Effective electron mass and band gap of crystals of space group R3

The workflow computed effective electron mass and band gap for 7 crystals of space group R3. It used revTPSS as the method and VASP as the program. The results are collected in the following table. r2SCAN was used for an earlier relaxation of the crystal structures. The chemical formula alone gives the mean atomic mass. It is listed for reference, not as a calculated result.

| crystal | mean atomic mass (u) | electron mass (mₑ) | band gap (eV) |
|---|---|---|---|
| Sc3GaO6 | 30 | 1.8 | 4.478 |
| BaScNbPbO6 | 58 | 0.8 | 2.887 |
| Zr3Si3N8 | 34 | 1.0 | 2.490 |
| Zr3Ge3N8 | 43 | 1.9 | 2.217 |
| Li2TaBiO6 | 50 | 0.7 | 1.836 |
| AlIn3O6 | 47 | 0.2 | 1.804 |
| Zr3Sn3N8 | 53 | 0.3 | 1.091 |

The largest band gap in the table is that of Sc3GaO6, 4.478 eV. The smallest is that of Zr3Sn3N8, 1.091 eV. In this table, a larger band gap tends to go with a larger effective electron mass. The tendency has exceptions. BaScNbPbO6 and Zr3Ge3N8 are an example of an exception. Although the band gap of BaScNbPbO6 is larger, at 2.887 eV against 2.217 eV, its effective electron mass is smaller, at 0.8 mₑ against 1.9 mₑ.